Calculated band gap and ionisation energy for films with (11-20) faces

I ran 20 films with (11-20) faces through VASP at the PBE+D3(BJ) level. The table gives their band gap and ionisation energy. The structures were relaxed first, with PBEsol. These calculations used them as they were.

```
crystal	crystal structure	film	band gap (eV)	ionisation energy (eV)
Al4C3(11-20)	R-3m	5.0 Å	0.27	4.640
CuCl(11-20)	wurtzite	3.7 Å	1.67	4.798
MgSnN2(11-20)	R3m	6.8 Å	0.41	5.050
GeSn2C(11-20)	R3m	7.8 Å	0.17	4.218
Zn3BeSeS3(11-20)	P3m1	9.4 Å	2.57	5.769
Li2SnN2(11-20)	P-3m1	9.8 Å	0.82	4.330
Mg2BrCl3(11-20)	P-6m2	10.8 Å	3.02	6.599
AlInAsP(11-20)	P3m1	6.1 Å	1.08	5.447
Ga3SbAs2(11-20)	P3m1	4.1 Å	1.28	5.042
GaAlSb2(11-20)	R3m	4.3 Å	1.18	4.938
SnC(11-20)	wurtzite	3.6 Å, H-capped	3.72	5.444
Zn3Cd2S5(11-20)	R3m	5.9 Å	2.32	6.067
NaBiS2(11-20)	R-3m	8.0 Å	1.85	4.742
Al2SbP(11-20)	P3m1	6.1 Å	0.51	5.071
CsKBr2(11-20)	P-3m1	9.4 Å	4.06	5.728
Na3LiS4(11-20)	P-6m2	4.3 Å	1.71	3.873
AlGaInAs3(11-20)	P3m1	8.2 Å	1.09	5.065
Zn2SeS(11-20)	R3m	5.8 Å	2.18	5.781
GaP(11-20)	wurtzite	7.7 Å	1.73	5.529
CaGe2(11-20)	P6_3mc	8.0 Å	0.39	4.149
```

If you sort by band gap, the ionisation energy mostly rises along with it. A larger band gap tends to mean a higher ionisation energy. It doesn't hold for every pair. Na3LiS4(11-20) has a band gap of 1.71 eV and MgSnN2(11-20) one of 0.41 eV. Still, the ionisation energy of Na3LiS4(11-20) (3.873 eV) is lower than that of MgSnN2(11-20) (5.050 eV). Likewise for NaBiS2(11-20) and AlInAsP(11-20). For NaBiS2(11-20) the band gap is 1.85 eV, for AlInAsP(11-20) it is 1.08 eV. So NaBiS2(11-20) has the larger band gap. But the ionisation energy of NaBiS2(11-20) (4.742 eV) is lower than that of AlInAsP(11-20) (5.447 eV). The mean ionisation energy is 5.872 eV for the 3 crystals that contain zinc. For all others it is 4.980 eV.